In a series of UPET 0.3.1 calculations with PET-OMat-S, the shear modulus, minimum optical phonon frequency and maximum zone-centre phonon frequency without LO shift were determined for 11 crystals of space group Cm, and the table summarizes the outcome.

| crystal | shear modulus (GPa) | min. optical phonon at Γ (cm⁻¹) | max. phonon at Γ, no LO shift (cm⁻¹) |
|---|---|---|---|
| Ti3VSi8 | 90.7 | 148.30 | 452 |
| AlGa5N6 | 114.8 | 144.65 | 704 |
| Co2NiRu | 102.9 | 125.41 | 255 |
| Fe3CoNiPd | 60.0 | 119.64 | 263 |
| YSc2Al3N6 | 102.1 | 108.16 | 719 |
| TaW5N6 | 147.6 | 81.12 | 563 |
| AlCuAg2 | 31.9 | 65.56 | 264 |
| TaNb2Co3 | 33.4 | 65.22 | 257 |
| KBaAl2Au2 | 13.9 | 37.41 | 250 |
| ZnInAgTe3 | 14.4 | 29.54 | 174 |
| GePb6C | 8.1 | 24.37 | 626 |

As a rule, though not without exceptions, the crystals with a higher shear modulus are also those with a higher minimum optical phonon frequency. One pair that departs from this trend is TaW5N6 and Ti3VSi8. Although the shear modulus of TaW5N6 is higher (147.6 GPa compared with 90.7 GPa), its minimum optical phonon frequency of 81.12 cm⁻¹ is lower than the 148.30 cm⁻¹ found for Ti3VSi8. Of all the crystals listed, Ti3VSi8 shows the highest minimum optical phonon frequency (148.30 cm⁻¹) and GePb6C the lowest (24.37 cm⁻¹).